For 8 platinum vacancies, the maximum shift of a host atom, outward shift of the neighbours and defect formation energy were calculated with PBEsol in VASP 6.6.1. The results are given in the following table.

```
crystal,crystal structure,defect,max. shift of a host atom (Å),mean outward shift of neighbours (Å),defect formation energy (eV)
Al2Pt,antifluorite,"Pt vacancy, cell of 47 atoms",0.0,-0.014,0.9
AlPt,CsCl type,"Pt vacancy, cell of 31 atoms",0.1,-0.069,1.3
Pt2Si,Fmmm,"Pt vacancy, +1.2% biaxial strain in the (110) plane, cell of 23 atoms",0.1,-0.036,2.1
TiPt3,Cmmm,"Pt vacancy (site 2 of 2), −0.5% biaxial strain in the (110) plane, cell of 31 atoms",0.1,-0.055,2.1
Pt2MoSi3,Pmc2_1,"Pt vacancy (5-fold site), cell of 23 atoms",0.2,-0.097,2.6
PdPtSi2,P2_1/m,"Pt vacancy, cell of 31 atoms",0.2,-0.093,2.4
AlInPt,half-Heusler,"Pt vacancy, cell of 23 atoms",0.3,-0.056,2.2
NiPtTe2,R3m,"Pt vacancy, cell of 27 atoms",0.7,-0.550,1.1
```

A tendency is apparent: where the outward shift of the neighbours is larger, the maximum shift of a host atom is usually smaller. This does not hold for the Pt vacancy in AlInPt and the Pt vacancy in Pt2MoSi3. The outward shift of the neighbours is -0.056 Å for the Pt vacancy in AlInPt and -0.097 Å for the Pt vacancy in Pt2MoSi3, whereas the maximum shift of a host atom is 0.3 Å for the Pt vacancy in AlInPt and 0.2 Å for the Pt vacancy in Pt2MoSi3, so that the maximum shift of a host atom of the Pt vacancy in AlInPt is larger. At -0.014 Å, the outward shift of the neighbours of the Pt vacancy in Al2Pt is the largest in this set. That of the Pt vacancy in NiPtTe2, at -0.550 Å, is the smallest. Only neutral defects are considered here. Atoms added or removed are exchanged with the pure elements.